In this example we computed the band gap and ionisation energy of 8 films that contain tellurium. Every calculation used PBEsol and was run in VASP.

```
crystal             crystal structure    film  band gap (eV)  ionisation energy (eV)
ScGe2SbTe5(010)                    Cm   8.9 Å           0.26                    4.67
AlInTeC(11-20)                    R3m   7.1 Å           0.42                    4.64
Ge4SnTe4Se(11-20)                 R3m   8.4 Å           0.53                    4.64
Pb5Te2Se3(100)                   C2/m  19.1 Å           0.64                    4.73
Pb4Te2SeS(010)                   C2/m   8.8 Å           0.95                    4.73
Zn2Hg3Te4Se(11-20)                R3m   6.6 Å           1.09                    5.12
MgCdHgTe3(010)                   Imm2   9.2 Å           1.31                    5.31
Zn2HgTe3(11-20)                  P3m1   6.6 Å           1.36                    5.13
```

As a rule, a larger band gap went along with a higher ionisation energy in this table. The rule was a tendency, and it had exceptions. Not all crystals followed this. Compared with ScGe2SbTe5(010), Ge4SnTe4Se(11-20) had a larger band gap, 0.53 eV against 0.26 eV, and still a lower ionisation energy, 4.64 eV against 4.67 eV. Among the crystals, 3 contain mercury. Their mean ionisation energy was 5.19 eV, while the others had a mean ionisation energy of 4.68 eV.